### Computed formation energy and mean nearest-neighbour distance for crystals of space group Pmm2 that contain silver

Calculations with SevenNet at the SevenNet-l3i5 level yielded the formation energy and mean nearest-neighbour distance reported below for 10 crystals of space group Pmm2 that contain silver.

```
crystal      formation energy (eV/atom)  mean nearest-neighbour distance (Å)
TlCdAg2                          0.0486                                 3.00
CuAg5Sn2                         0.0093                                 2.91
InCuAg2                          0.0075                                 2.85
Ag3Pd3Sn2                       -0.2869                                 2.83
NiAg2Sn                          0.0186                                 2.80
Cu5Ag7Sn3Sb                      0.0501                                 2.80
Cu3Ag3Sn2                        0.0521                                 2.78
AlCuAg2                         -0.0636                                 2.73
Cu5AgSn2                         0.0160                                 2.67
Ni2Cu3AgSn2                     -0.0209                                 2.66
```

In this set of crystals, knowing the formation energy gives little indication of the mean nearest-neighbour distance.